Calculated values of defect formation energy and maximum shift of a host atom are reported here for 7 germanium vacancies. All calculations used PBEsol as implemented in GPAW.

\begin{tabular}{lrrrr}
\hline
crystal & crystal structure & defect & defect formation energy (eV) & max. shift of a host atom (Å) \\
\hline
Ge3SnO8 & Cmmm & Ge vacancy (site 1 of 2), cell of 23 atoms & 11.613 & 0.175 \\
Si3Ge2 & Cm & Ge vacancy (next to 4 Si), cell of 29 atoms & 3.590 & 0.331 \\
Si5Ge & Imm2 & Ge vacancy, cell of 29 atoms & 3.506 & 0.565 \\
SiGe7 & R3m & Ge vacancy (site 2 of 3), +1.6\% biaxial strain in the (111) plane, cell of 31 atoms & 2.962 & 0.406 \\
SiGe & P3m1 & Ge vacancy (next to 1 Ge and 3 Si), cell of 31 atoms & 2.874 & 0.571 \\
CoGe & P2\_13 & Ge vacancy, cell of 31 atoms & 1.462 & 0.139 \\
GeSn & wurtzite & Ge vacancy, cell of 35 atoms & 1.341 & 0.474 \\
\hline
\end{tabular}

Within this set, maximum shift of a host atom does not follow defect formation energy in any clear way. The mean maximum shift of a host atom is 0.468 Å among the 4 crystals that contain silicon and 0.263 Å among the rest.

Each defect is neutral, and the reference for its energy is the pure elements with which atoms are exchanged.